### Maximum atomic spin moment, substitution energy and maximum gap near the Fermi level across tellurium-doped crystals

This table gives maximum atomic spin moment, substitution energy and maximum gap near the Fermi level for 13 tellurium-doped crystals. Calculations done in VASP at the PBE level.

```
crystal	crystal structure	defect	max. spin moment of an atom (μB)	substitution energy (eV)	max. gap near the Fermi level (eV)
AuBr	Fddd	Te-doped, +2% biaxial strain in the (110) plane, cell of 32 atoms	0.38	0.880	1.373
BaSrCa2N2Cl2	R3m	Te-doped, cell of 32 atoms	0.12	2.916	1.834
Na3BrO	Pm-3m	Te-doped, cell of 40 atoms	0.14	2.348	1.852
Cs2ZnBr4	Pnma	Te-doped, cell of 28 atoms	0.42	2.500	1.991
Cs2HfCl6	Fm-3m	Te-doped, cell of 36 atoms	0.43	3.457	2.354
RbI	CsCl type	Te-doped, cell of 32 atoms	0.38	2.510	2.694
CsK3Br4	Im-3m	Te-doped, cell of 32 atoms	0.41	2.971	2.695
NaBr	rock salt	Te-doped, cell of 32 atoms	0.40	3.292	2.852
Cs2LiCl3	Cmcm	Te-doped, cell of 24 atoms	0.43	3.484	3.039
Li3BrCl2	P3m1	Te-doped, cell of 48 atoms	0.42	3.228	3.064
Li4Br3Cl	Pm-3m	Te-doped, cell of 32 atoms	0.39	3.147	3.436
LiBr	I4/mmm	Te-doped, +2% biaxial strain in the (001) plane, cell of 32 atoms	0.38	3.222	3.569
LiI	NiAs type	Te-doped, cell of 48 atoms	0.33	2.298	3.681
```

The 4 crystals that contain caesium average 0.42 μB in maximum atomic spin moment. The others average 0.33 μB. Trend: larger maximum atomic spin moment, higher substitution energy. It holds for most rows, not all. Te-doped Cs2ZnBr4 is an exception with respect to Te-doped LiBr. Its maximum atomic spin moment is larger (0.42 μB against 0.38 μB), but its substitution energy is lower (2.500 eV against 3.222 eV).

All defects here are neutral. Energies refer to exchange of atoms with the pure elements.